## Calculated birefringence and static permittivity for crystals that contain lead

In this exercise we look at 11 crystals that contain lead. Their birefringence and static permittivity were calculated with PBE, using VASP, and are listed in the table.

| crystal | structure | birefringence, extraordinary less ordinary index | static relative permittivity |
|---|---|---|---|
| SrTi2PbO6 | I4mm | -0.15 | 94.47 |
| CdPbF4 | R-3m | 0.03 | 17.94 |
| PbTiO3 | P4mm | -0.06 | 32.92 |
| PbAs2O6 | P-31m | -0.02 | 19.39 |
| Sc2SnPbO6 | R-3 | -0.19 | 21.34 |
| Ca3PbF8 | Pm-3m | 0.00 | 11.54 |
| ZrHfPb2O6 | R3m | -0.05 | 51.30 |
| Cs4PbBr6 | R-3c | 0.01 | 8.98 |
| Si5PbC6 | P31m | 0.07 | 12.59 |
| Mg3PbF8 | Pm-3m | 0.00 | 29.93 |
| HfTiPb2O6 | P4mm | -0.09 | 106.74 |

At the top of the range of static permittivity is HfTiPb2O6 with 106.74. At the bottom is Cs4PbBr6 with 8.98. In most cases, a crystal with a higher static permittivity has a lower birefringence. ZrHfPb2O6 goes against this tendency. Its static permittivity is higher than that of Sc2SnPbO6 (51.30 against 21.34), yet its birefringence, -0.05, is higher than the -0.19 of Sc2SnPbO6.